Here we summarize HSE06 calculations in the unnamed plane-wave code of the lattice parameter a, Young's modulus and density of states near the Fermi level for 7 crystals of space group P-62m. The mean atomic mass is included for reference and follows from the formula, not from any calculation.

| crystal | a (Å) | Young's modulus (GPa) | mean atomic mass (u) | DOS within 0.2 eV of the Fermi level (states/eV per atom) |
|---|---|---|---|---|
| Zr3Al3Cu2Rh | 6.508 | 176 | 64.96 | 0.5 |
| HfMoSi | 7.047 | 239 | 100.84 | 0.7 |
| Zr3Al3Cu2Pd | 6.582 | 187 | 65.35 | 0.4 |
| Zr3Al3NiCu2 | 6.495 | 194 | 60.04 | 0.3 |
| Zr3Al3Cu2Pt | 6.589 | 202 | 75.20 | 0.4 |
| TaMoSi | 6.899 | 354 | 101.66 | 0.2 |
| NbMoSi | 6.893 | 331 | 72.31 | 0.3 |

Of all the crystals listed, TaMoSi has the highest Young's modulus (354 GPa) and Zr3Al3Cu2Rh the lowest (176 GPa). On the whole, a higher Young's modulus goes with a larger lattice parameter a, but not in every case. One exception is Zr3Al3NiCu2, with a Young's modulus of 194 GPa and a lattice parameter a of 6.495 Å, compared with Zr3Al3Cu2Rh, with a Young's modulus of 176 GPa and a lattice parameter a of 6.508 Å. Its Young's modulus is higher, but its lattice parameter a is smaller. If we split the table, the 3 crystals that contain molybdenum come to a mean Young's modulus of 308 GPa, compared with 190 GPa for the remaining ones.